## Computed maximum shift of a host atom and outward shift of the neighbours for point defects in crystals that contain antimony

The maximum shift of a host atom and outward shift of the neighbours reported here for 6 point defects in crystals that contain antimony are calculated values. I obtained them with PBE+D3(BJ), as implemented in VASP, and list them in the table.

```
crystal      crystal structure                                                defect  max. shift of a host atom (Å)  mean outward shift of neighbours (Å)
Sb6Te5Se4                   Cm     Se-on-Te antisite (site 5 of 5), cell of 30 atoms                          0.116                                -0.086
Al3SbAs2                  P3m1                   Al-on-Sb antisite, cell of 24 atoms                          0.128                                -0.057
SbSI                      Pnma                    Sb-on-I antisite, cell of 24 atoms                          0.209                                -0.086
InSb3S6                    R3m      S-on-Sb antisite (site 2 of 3), cell of 30 atoms                          0.292                                -0.027
Sb4Te3Se3                  P-1  Sb vacancy (next to 2 Se and 4 Te), cell of 29 atoms                          0.300                                -0.058
Bi2Sb2Te3S3                 Cm            Sb vacancy (3-fold site), cell of 29 atoms                          0.826                                 0.822
```

I find the largest maximum shift of a host atom for the Sb vacancy in Bi2Sb2Te3S3 (0.826 Å) and the smallest maximum shift of a host atom for the Se-on-Te antisite in Sb6Te5Se4 (0.116 Å). On the whole, the outward shift of the neighbours rises with the maximum shift of a host atom: where the maximum shift of a host atom is larger, the outward shift of the neighbours is mostly larger too. The trend breaks down for the Sb-on-I antisite in SbSI relative to the Al-on-Sb antisite in Al3SbAs2. Its maximum shift of a host atom is larger, at 0.209 Å against 0.128 Å, but its outward shift of the neighbours is smaller, at -0.086 Å against -0.057 Å.